This table contains 9 crystals of two elements with their Poisson's ratio, shear modulus, density of states near the Fermi level and transverse speed of sound, calculated with r2SCAN in VASP.

| crystal | Poisson's ratio | shear modulus (GPa) | DOS within 0.2 eV of the Fermi level (states/eV per atom) | transverse speed of sound (km/s) |
|---|---|---|---|---|
| PtSi (wurtzite) | 0.45 | 11.07 | 0.309 | 1.1 |
| NbSe (NiAs type) | 0.28 | 81.91 | 0.726 | 3.2 |
| TaPd (P4/mmm) | 0.34 | 78.20 | 0.725 | 2.3 |
| NbW2 (cubic Laves) | 0.35 | 83.73 | 1.001 | 2.4 |
| YS (rock salt) | 0.29 | 49.57 | 0.439 | 3.2 |
| TiB2 (P6/mmm) | 0.12 | 267.09 | 0.129 | 7.7 |
| LaSe (rock salt) | 0.30 | 34.28 | 0.592 | 2.3 |
| AlW (Cmmm) | 0.31 | 90.04 | 0.412 | 2.8 |
| PtSe (rock salt) | 0.38 | 38.47 | 0.486 | 1.8 |

Among the crystals listed, density of states near the Fermi level is highest for NbW2 and lowest for TiB2, with 1.001 states/eV per atom and 0.129 states/eV per atom respectively. There is no evident relation between Poisson's ratio and density of states near the Fermi level among these crystals.